### Table of formation energy, volume per atom and density for crystals that contain gold

PET-OMat-S calculations in UPET supply the formation energy, volume per atom and density for the 13 crystals that contain gold of this table. The mean atomic mass is derived from the formula alone.

| crystal | structure | mean atomic mass (u) | formation energy (eV/atom) | volume per atom (Å³) | density (g/cm³) |
|---|---|---|---|---|---|
| Al6AuSn | P4/nmm | 60 | 0.014 | 18.128 | 5.468 |
| Ga2Ag3Au3 | P-6m2 | 132 | -0.069 | 17.620 | 12.415 |
| AgAu2Pd | F-43m | 152 | -0.077 | 17.282 | 14.610 |
| LiAuIr | Imma | 132 | -0.083 | 17.905 | 12.246 |
| Au2PbP2 | Cmcm | 133 | -0.160 | 21.676 | 10.159 |
| TiAu | WC type | 122 | -0.172 | 17.493 | 11.620 |
| RbAuC2N2 | R-3 | 56 | -0.194 | 27.543 | 3.361 |
| In3Ni2Au3Pd4 | P3m1 | 123 | -0.234 | 16.621 | 12.308 |
| Ag3AuCl4 | I4/mmm | 83 | -0.412 | 22.232 | 6.184 |
| Ca3Au3Sb2P | P-6 | 110 | -0.770 | 23.291 | 7.808 |
| CaAuSb | P6_3mc | 120 | -0.816 | 25.451 | 7.803 |
| K2InAuI6 | P4/mmm | 115 | -0.843 | 42.057 | 4.546 |
| Li6InAuS4 | R-3 | 40 | -0.876 | 19.020 | 3.504 |

Crystals with a higher density tend to have a higher mean atomic mass, though not in every case. In3Ni2Au3Pd4 runs against this: its density is higher than that of Au2PbP2 (12.308 g/cm³ against 10.159 g/cm³), yet its mean atomic mass is lower (123 u against 133 u). The heavier atoms of Au2PbP2 would raise its density, but they take up more room: 21.676 Å³ per atom against 16.621 Å³ for In3Ni2Au3Pd4. As density is mean atomic mass over volume per atom, this makes Au2PbP2 less dense than In3Ni2Au3Pd4. The highest density is found for AgAu2Pd and the lowest for RbAuC2N2, with 14.610 g/cm³ and 3.361 g/cm³.